Crystals of space group R3m that contain chlorine compared by formation energy, Fermi velocity and density of states near the Fermi level

Here are 9 crystals of space group R3m that contain chlorine with their formation energy, Fermi velocity and density of states near the Fermi level, all calculated with PBE+D3(BJ) in VASP.

```
crystal,formation energy (eV/atom),mean Fermi velocity (×10⁵ m/s),DOS within 0.2 eV of the Fermi level (states/eV per atom)
YInCl2,-1.19,1.7,1.034
YZrCl2,-1.43,1.0,0.916
NbPCl,-0.58,2.7,0.829
MgMnPCl,-0.72,2.0,0.603
InCuAsCl,-0.08,3.9,0.381
MgCrPCl,-0.67,2.6,0.356
MgCuPCl,-0.67,6.2,0.265
AlAuPCl,-0.28,4.6,0.254
Hg2PCl,-0.11,3.7,0.160
```

As a rule, though not a strict one, a crystal with a higher Fermi velocity has a lower density of states near the Fermi level. Against this tendency, MgCuPCl has a higher Fermi velocity than Hg2PCl (6.2 ×10⁵ m/s against 3.7 ×10⁵ m/s) and yet a higher density of states near the Fermi level (0.265 states/eV per atom against 0.160 states/eV per atom). Of all the crystals here, YInCl2 comes out with the highest density of states near the Fermi level (1.034 states/eV per atom), while Hg2PCl has the lowest (0.160 states/eV per atom). Of the crystals in the table, 6 contain phosphorus. Their mean density of states near the Fermi level is 0.411 states/eV per atom, against 0.777 states/eV per atom for the others.